### Data set: crystals that contain germanium and their mean nearest-neighbour distance, density and formation energy

This exercise uses calculated data for 16 crystals that contain germanium. The table gives mean nearest-neighbour distance, density and formation energy, obtained with SevenNet-l3i5 in SevenNet. One column is not a calculated result. The mean atomic mass follows from the formula of each crystal.

```
crystal             mean nearest-neighbour distance (Å)  density (g/cm³)  mean atomic mass (u)  formation energy (eV/atom)
Zr3HfNi7Ge6 (R-3m)                                2.514              8.9                    76                       −0.68
MnCr2CoGe2 (P3m1)                                 2.465              8.1                    61                       −0.11
Ti2GePbO6 (P4/mmm)                                2.107              6.5                    47                       −2.12
SiGeO4 (P2_1)                                     1.671              2.9                    27                       −2.20
Ge2Bi2Te4S (Cm)                                   2.742              6.1                   123                       −0.13
GeO2 (P6_222)                                     1.749              3.5                    35                       −1.56
Ge2SiN4 (P2_1/m)                                  1.790              4.5                    33                       −0.43
Si2GeO6 (C222)                                    1.637              2.8                    25                       −2.37
SiGeO4 (P6_3mc)                                   1.634              2.4                    27                       −2.14
Mg4ZrGeO8 (C2/m)                                  1.981              4.0                    28                       −2.58
Ge2N2O (Cmc2_1)                                   1.804              4.4                    38                       −0.57
NbAlSiGeO8 (I-4m2)                                1.749              4.6                    29                       −2.28
Si5GeSn2 (P3m1)                                   2.455              3.8                    56                        0.15
Co4SiGe3 (Cm)                                     2.376              7.6                    60                       −0.32
Ge3Sn5 (Cm)                                       2.634              5.5                   101                        0.03
Pt4Si3Ge (Pmn2_1)                                 2.435             12.3                   117                       −0.63
```

Compare any two crystals in the table. In most cases, the one with the higher formation energy also has the higher mean atomic mass. An example against the trend is Si5GeSn2 compared with Pt4Si3Ge. With 0.15 eV/atom against −0.63 eV/atom, Si5GeSn2 has the higher formation energy. Its mean atomic mass, however, is lower: 56 u against 117 u. Of all the crystals, Si5GeSn2 has the highest formation energy, with 0.15 eV/atom. At the other end stands Mg4ZrGeO8, with −2.58 eV/atom.

These results do not show which crystals can actually be made. Some of the crystals are known only from calculations.